Using PET-MAD-S 1.6 in UPET, the density and lattice parameter a were calculated for 6 crystals with the rutile structure, and these values make up the table below. The mean atomic mass in the table is not a result of the calculations, since it follows directly from the chemical formula.

```
crystal  density (g/cm³)  a (Å)  mean atomic mass (u)
CaI2                 3.8  7.412                    98
ZnF2                 5.0  4.701                    34
RhO2                 7.2  4.497                    45
IrS2                 8.1  5.349                    85
IrSe2                9.5  5.609                   117
IrO2                11.7  4.486                    75
```

- Crystals with a larger lattice parameter a tend to have a higher mean atomic mass as well, although this is a general tendency and not a strict rule.
- When ZnF2 and IrO2 are compared, the tendency is reversed: ZnF2 has the larger lattice parameter a, 4.701 Å against 4.486 Å, yet its mean atomic mass is lower, 34 u against 75 u.
- Of all the crystals in the table, CaI2 has the largest lattice parameter a at 7.412 Å, while IrO2 has the smallest lattice parameter a at 4.486 Å.